In the table, 10 crystals that contain iron are given with their maximum zone-centre phonon frequency without LO shift, density and minimum optical phonon frequency, which were obtained from SevenNet-l3i5 calculations in SevenNet.

| crystal | structure | max. phonon at Γ, no LO shift (cm⁻¹) | density (g/cm³) | min. optical phonon at Γ (cm⁻¹) |
|---|---|---|---|---|
| MnFe2PtB2 | Cmm2 | 597 | 10.690 | -112 |
| CdFeCoPb | P4mm | 173 | 10.623 | 76 |
| TaMnFe4 | P-6m2 | 386 | 10.211 | 55 |
| Fe2Pd | P6_3/mmc | 261 | 8.872 | -110 |
| Mn3Fe3Sn2 | P-6m2 | 272 | 8.631 | 79 |
| MnFe7 | Cmmm | 279 | 8.185 | -27 |
| MnFe2PdB2 | Cmm2 | 551 | 8.136 | -120 |
| BaHfFe2O6 | P4/mmm | 810 | 7.246 | -246 |
| RbBaFe4As4 | Cmmm | 274 | 6.102 | 73 |
| Sr3Fe2NiO6 | P4/mmm | 406 | 5.130 | 73 |

In general, the maximum zone-centre phonon frequency without LO shift is lower where the minimum optical phonon frequency is higher. Sr3Fe2NiO6 and Fe2Pd go against this. Although the minimum optical phonon frequency of Sr3Fe2NiO6 (73 cm⁻¹) is higher than that of Fe2Pd (-110 cm⁻¹), a higher maximum zone-centre phonon frequency without LO shift is obtained for Sr3Fe2NiO6: 406 cm⁻¹ against 261 cm⁻¹. For Mn3Fe3Sn2, a minimum optical phonon frequency of 79 cm⁻¹ is calculated, which is the highest in the table. The lowest minimum optical phonon frequency is that of BaHfFe2O6, -246 cm⁻¹. In the table of phonon frequencies, imaginary frequencies are listed as negative numbers. Where such a value appears, the structure is not stable in the form given.